## Calculated distance to the site's neighbours and density of states near the Fermi level of point defects in crystals that contain phosphorus

Calculations with PBE in the unnamed code gave the distance to the site's neighbours and density of states near the Fermi level listed here for 7 point defects in crystals that contain phosphorus.

| crystal | crystal structure | defect | mean distance to neighbours (Å) | DOS within 0.4 eV of the Fermi level (states/eV per atom) |
|---|---|---|---|---|
| CoWP | Pnma | Zn-doped, cell of 24 atoms | 2.40 | 0.68 |
| Cr3P | I-4 | 4.17% Co | 2.65 | 1.01 |
| Li2AuP | P6_3/mmc | 12.5% Mg | 2.57 | 0.11 |
| In2SbP | R3m | 7.14% Cd | 2.72 | 0.14 |
| GaInSbP | P3m1 | 25% Si, +2% biaxial strain in the (0001) plane | 2.56 | 0.21 |
| TaNbAsP | Imm2 | Ge-doped, cell of 36 atoms | 2.63 | 0.27 |
| Sr2Cu6P5 | I4/mmm | As-doped, cell of 26 atoms | 2.53 | 0.23 |

At 1.01 states/eV per atom, the density of states near the Fermi level of Cr3P with 4.17% Co is the highest in the table. The lowest is that of Li2AuP with 12.5% Mg, at 0.11 states/eV per atom. Sorting the crystals by distance to the site's neighbours reveals no clear pattern in the density of states near the Fermi level.